**How crystals of space group Pm-3m that contain carbon differ in density, formation energy and lattice parameter a**

The table below lists the density, formation energy and lattice parameter a of 6 crystals of space group Pm-3m that contain carbon, all calculated with optB86b-vdW in VASP.

```
crystal,density (g/cm³),formation energy (eV/atom),a (Å)
Re3SnC,16.0,0.49,4.1492
Hf4CN3,13.6,-1.80,4.5437
Hf4C3N,13.0,-1.36,4.6019
Ru3SnC,10.7,0.04,4.0738
Fe3SnC,8.9,-0.05,3.8119
Mn3SnC,8.5,-0.09,3.8708
```

Looking at density alone, Re3SnC leads with 16.0 g/cm³, and Mn3SnC trails with 8.5 g/cm³. As a rule, lattice parameter a and density rise together in this table. Hf4C3N and Re3SnC go against this tendency. Hf4C3N has the larger lattice parameter a (4.6019 Å against 4.1492 Å), yet its density is lower than that of Re3SnC: 13.0 g/cm³ compared with 16.0 g/cm³.